Point defects in crystals that contain oxygen: calculated gap between filled and empty levels and maximum atomic spin moment

Each row of the table below is one of 8 point defects in crystals that contain oxygen. The columns give the gap between filled and empty levels and maximum atomic spin moment, which we calculated with HSE06+D3(BJ)-ATM in the unnamed plane-wave code. The structures used here came from an earlier relaxation with r2SCAN.

```
crystal     crystal structure                                             defect  gap between filled and empty levels (eV)  max. spin moment of an atom (μB)
MgZn5O6                    Cm                         Cu-doped, cell of 36 atoms                                       2.8                             0.764
YNbO4                    C2/c                        Y vacancy, cell of 23 atoms                                       1.3                             0.644
YScSiO5                    C2                   Y interstitial, cell of 33 atoms                                       0.9                             0.428
YAlO3                    Imma                        Y vacancy, cell of 39 atoms                                       0.5                             0.704
Ba2CaMoO6                I4/m                         La-doped, cell of 30 atoms                                       0.4                             0.480
MgZnGe4O10               Amm2  Zn-on-Ge antisite (site 2 of 2), cell of 48 atoms                                       0.2                             0.388
MgZnO2                   P3m1         Zn vacancy (site 1 of 3), cell of 47 atoms                                       0.0                             0.223
K6Si2O7                P2_1/c          K vacancy (site 1 of 3), cell of 29 atoms                                       0.0                             0.130
```

The largest maximum atomic spin moment in the table belonged to Cu-doped MgZn5O6, with 0.764 μB, and the smallest to the K vacancy in K6Si2O7, with 0.130 μB. The gap between filled and empty levels and the maximum atomic spin moment tended to move together. Crystals whose gap between filled and empty levels was larger mostly had a maximum atomic spin moment that was larger. Not all crystals followed this. Compared with the Y vacancy in YAlO3, the Y vacancy in YNbO4 had a larger gap between filled and empty levels, 1.3 eV against 0.5 eV, and still a smaller maximum atomic spin moment, 0.644 μB against 0.704 μB.